### Computed maximum gap near the Fermi level and defect formation energy for point defects in crystals that contain bismuth

This table collects the maximum gap near the Fermi level and defect formation energy of 8 point defects in crystals that contain bismuth. Each value was calculated in the unnamed code with r2SCAN+rVV10.

```
crystal	crystal structure	defect	max. gap near the Fermi level (eV)	defect formation energy (eV)
LiBiO3	R-3	Li interstitial, cell of 41 atoms	1.6	-2.515
GeBi4Te7	P-3m1	Ge-on-Bi antisite (site 1 of 2), cell of 36 atoms	0.7	1.011
GeBi2Te4	R3m	Ge-on-Bi antisite (site 2 of 2), cell of 28 atoms	0.6	0.517
GeBiSb3Se7	P3m1	Se vacancy (site 5 of 7), cell of 35 atoms	0.5	1.519
Ge2BiSbTe5	R3m	Ge vacancy (site 2 of 2), cell of 35 atoms	0.4	0.400
BiSb3Te5Se	R3m	Sb vacancy (site 3 of 3), cell of 29 atoms	0.4	2.048
GeBiSbTe4	R3m	Ge interstitial, cell of 29 atoms	0.3	1.995
GeBi3SbSe7	P3m1	Sb interstitial, cell of 37 atoms	0.2	2.807
```

- The defect formation energy ranges from -2.515 eV for the Li interstitial in LiBiO3 to 2.807 eV for the Sb interstitial in GeBi3SbSe7.
- The defect formation energy and the maximum gap near the Fermi level tend to move in opposite directions: where the defect formation energy is higher, the maximum gap near the Fermi level is mostly smaller.
- The comparison of the Ge-on-Bi antisite in GeBi4Te7 with the Ge vacancy in Ge2BiSbTe5 departs from the trend: the defect formation energy is 1.011 eV for the Ge-on-Bi antisite in GeBi4Te7 and 0.400 eV for the Ge vacancy in Ge2BiSbTe5, but the maximum gap near the Fermi level is 0.7 eV and 0.4 eV, so the Ge-on-Bi antisite in GeBi4Te7 has the larger value.
- Splitting the table by whether the crystals contain antimony gives a mean defect formation energy of 1.754 eV for those 5 and -0.329 eV for the rest.